I ran r2SCAN calculations in VASP for 8 crystals that contain cobalt, and the table collects their net spin moments per atom. Before these calculations, the structures had been relaxed with PBE+U. The mean atomic mass is not a calculated result. It follows from the formula.

| crystal | net moment per atom (μB) | mean atomic mass (u) |
|---|---|---|
| Ta2Co2O6F (Fd-3m) | 0.480 | 54.07 |
| CsRbCoF4 (Pnma) | 0.429 | 50.47 |
| Na2LuCoF7 (Imma) | 0.000 | 37.53 |
| KCoMo2O8 (C2/m) | 0.333 | 34.83 |
| V2FeCoO6 (P-1) | 0.100 | 31.27 |
| VCoF5 (C2/c) | 0.143 | 29.27 |
| CaCo2F8 (I4/mmm) | 0.000 | 28.18 |
| Mg2Co2OF6 (Fd-3m) | 0.000 | 26.95 |

I see a general tendency for a higher mean atomic mass to go with a larger net spin moment per atom. One exception is Na2LuCoF7: its mean atomic mass is higher than that of VCoF5 (37.53 u against 29.27 u), yet its net spin moment per atom is smaller (0.000 μB against 0.143 μB).